## Table of lattice parameter a and maximum zone-centre phonon frequency without LO shift for crystals of the CsCl type that contain zinc

For 6 crystals of the CsCl type that contain zinc, the lattice parameter a and maximum zone-centre phonon frequency without LO shift were calculated at the r2SCAN level using the unnamed code. The results are collected in the following table.

\begin{tabular}{lrr}
\hline
crystal & a (Å) & max. phonon at Γ, no LO shift (cm⁻¹) \\
\hline
ZnCd & 3.3206 & 118.54 \\
ZnNi & 2.8490 & 249.64 \\
YZn & 3.5659 & 147.76 \\
LaZn & 3.7532 & 116.52 \\
ZnCu & 2.9190 & 208.26 \\
ZnAu & 3.1488 & 135.75 \\
\hline
\end{tabular}

Reading down the lattice parameter a column, the largest value is that of LaZn, 3.7532 Å, and the smallest value is that of ZnNi, 2.8490 Å. A higher maximum zone-centre phonon frequency without LO shift mostly goes with a smaller lattice parameter a in this table. Compare YZn and ZnCd: the maximum zone-centre phonon frequency without LO shift is 147.76 cm⁻¹ for YZn and 118.54 cm⁻¹ for ZnCd, so YZn has the higher maximum zone-centre phonon frequency without LO shift. Its lattice parameter a, however, is larger: 3.5659 Å against 3.3206 Å.